For 10 crystals of space group P6_3mc, the table shows elastic constant C13 and minimum optical phonon frequency. These are results of PBE+D3(BJ) calculations run in the unnamed code.

```
crystal	C13 (GPa)	min. optical phonon at Γ (cm⁻¹)
ReTeS	34	23.9
GaSe	10	12.8
GaS	10	15.5
GaInS2	11	21.1
GaInSe2	11	17.7
TiTeS	16	21.1
WPI	23	41.5
ReSeS	37	24.9
MoPI	20	44.2
GaInTe2	10	17.8
```

Among the crystals, the 5 that contain gallium average 10 GPa in elastic constant C13. The others average 26 GPa. Crystals with a higher minimum optical phonon frequency mostly have a higher elastic constant C13 as well. Not every pair follows the tendency. MoPI has a higher minimum optical phonon frequency than ReTeS (44.2 cm⁻¹ and 23.9 cm⁻¹), but its elastic constant C13 is lower (20 GPa and 34 GPa).